Calculations with PBE in the unnamed code gave the volume per atom and density of 6 crystals of two elements, which are listed here. The mean atomic mass is not a calculated result but follows from the formula.

| crystal | structure | mean atomic mass (u) | volume per atom (Å³) | density (g/cm³) |
|---|---|---|---|---|
| GaS3 | P6/mmm | 41 | 31.9 | 2.2 |
| BiSb3 | Cu3Au type | 144 | 28.6 | 8.3 |
| TiAl | rock salt | 37 | 18.5 | 3.4 |
| RuOs2 | I4_1/amd | 161 | 16.0 | 16.7 |
| TlO2 | P6/mmm | 79 | 13.4 | 9.8 |
| WC | P6_3/mmc | 98 | 10.6 | 15.4 |

At 31.9 Å³, the volume per atom of GaS3 is the largest in the set. That of WC, 10.6 Å³, is the smallest. As a rule, though with exceptions, the crystals with a higher density have a smaller volume per atom. The tendency does not hold for BiSb3 and TiAl. Although BiSb3 has the higher density, 8.3 g/cm³ compared with 3.4 g/cm³, its volume per atom of 28.6 Å³ is larger than the 18.5 Å³ of TiAl. BiSb3 is denser than TiAl because its atoms are heavier on average (144 u against 37 u). This outweighs its larger volume per atom.